Using the unnamed code at the PBE level, the volume per atom and density were obtained for 8 crystals of space group P4/mmm that contain rhodium. They are listed below.

```
crystal   volume per atom (Å³)  density (g/cm³)
Rh                        16.5             10.4
RhO                       10.5              9.4
KNa2Rh                    30.6              2.6
La2In8Rh                  25.8              7.6
Na3Rh                     22.4              3.2
Al2Rh                     17.0              5.1
Rh5Ir                     14.1             13.9
RhRu2                     14.8             11.4
```

Crystals with a larger volume per atom mostly have a lower density. RhRu2 and RhO go against this: RhRu2 has the larger volume per atom (14.8 Å³ against 10.5 Å³), yet its density is higher (11.4 g/cm³ against 9.4 g/cm³). The larger volume per atom of RhRu2 would by itself lower its density, but its atoms average 101.7 u against 59.5 u for RhO, and this makes RhRu2 the denser crystal. The largest volume per atom belongs to KNa2Rh (30.6 Å³) and the smallest to RhO (10.5 Å³).